We report the formation energy, maximum zone-centre phonon frequency without LO shift and bulk modulus of 6 crystals of two elements. All values were obtained from WC calculations performed with Quantum ESPRESSO 7.5.

```
crystal               formation energy (eV/atom)  max. phonon at Γ, no LO shift (cm⁻¹)  bulk modulus (GPa)
InN (rock salt)                             0.14                                 275.8                 178
ZnIn2 (fluorite)                            0.04                                 137.2                  50
Al2Co (antifluorite)                       -0.28                                 329.1                 125
Al3Rh (Cu3Au type)                         -0.49                                 364.0                 146
NbC (rock salt)                            -0.64                                 535.0                 318
TaC (rock salt)                            -0.69                                 554.0                 341
```

- The highest maximum zone-centre phonon frequency without LO shift in the table, 554.0 cm⁻¹, belongs to TaC, and the lowest, 137.2 cm⁻¹, to ZnIn2.
- The data indicate an inverse tendency: where the formation energy is higher, the maximum zone-centre phonon frequency without LO shift is mostly lower.
- This tendency is not without exceptions. Although InN has the higher formation energy (0.14 eV/atom against 0.04 eV/atom for ZnIn2), its maximum zone-centre phonon frequency without LO shift of 275.8 cm⁻¹ is higher than that of ZnIn2, 137.2 cm⁻¹.
- For the 3 entries that have the rock-salt structure, the mean maximum zone-centre phonon frequency without LO shift amounts to 454.9 cm⁻¹, as against 276.8 cm⁻¹ for the rest.